## Calculated ionisation energy, band gap and electron affinity for films that contain cadmium

Here you will find 14 films that contain cadmium together with their ionisation energy, band gap and electron affinity. Every value comes from an SCAN calculation run in VASP. Before these calculations, the crystal structures had been relaxed with PBE.

| crystal | crystal structure | film | ionisation energy (eV) | band gap (eV) | electron affinity (eV) |
|---|---|---|---|---|---|
| BeCd2Se2S(010) | Imm2 | 18.4 Å | 5.7 | 1.575 | 4.089 |
| CdS(10-10) | wurtzite | 18.2 Å | 6.2 | 1.612 | 4.632 |
| CdTe(10-10) | – | 12 Å, Te at the surface | 5.5 | 1.425 | 4.103 |
| MgCdSeS(11-20) | P3m1 | 8.4 Å | 6.3 | 2.526 | 3.818 |
| Mg2ZnCdO4(11-20) | P3m1 | 5.1 Å | 5.8 | 1.955 | 3.837 |
| CdSiN2(11-20) | R3m | 9.5 Å | 5.2 | 0.491 | 4.664 |
| CdHgTeSe(11-20) | R3m | 4.6 Å | 5.6 | 1.733 | 3.836 |
| Cd3Te2Se(10-10) | – | 12 Å, Se at the surface | 5.8 | 1.346 | 4.428 |
| Cd2SeS(10-10) | – | 8 Å, S at the surface | 6.2 | 1.813 | 4.420 |
| CdSe(10-10) | – | 8 Å, Se at the surface | 6.0 | 1.626 | 4.349 |
| ZnCdBrN(11-20) | R3m | 6.9 Å | 5.4 | 0.746 | 4.688 |
| Zn2Cd3TeSe4(010) | Cm | 4.3 Å | 5.9 | 2.340 | 3.599 |
| Cd5Te4S(11-20) | R3m | 6.9 Å | 5.6 | 1.701 | 3.912 |
| Cd6Te5Se(10-10) | P31m | 20.8 Å | 5.6 | 1.237 | 4.328 |

Among the crystals in the table, MgCdSeS(11-20) has the largest band gap at 2.526 eV, and CdSiN2(11-20) has the smallest at 0.491 eV. On the whole, electron affinity and band gap move in opposite directions here: a larger electron affinity usually comes with a smaller band gap. One exception is CdS(10-10). Its electron affinity is larger than that of Cd6Te5Se(10-10) (4.632 eV against 4.328 eV), yet its band gap is larger (1.612 eV against 1.237 eV).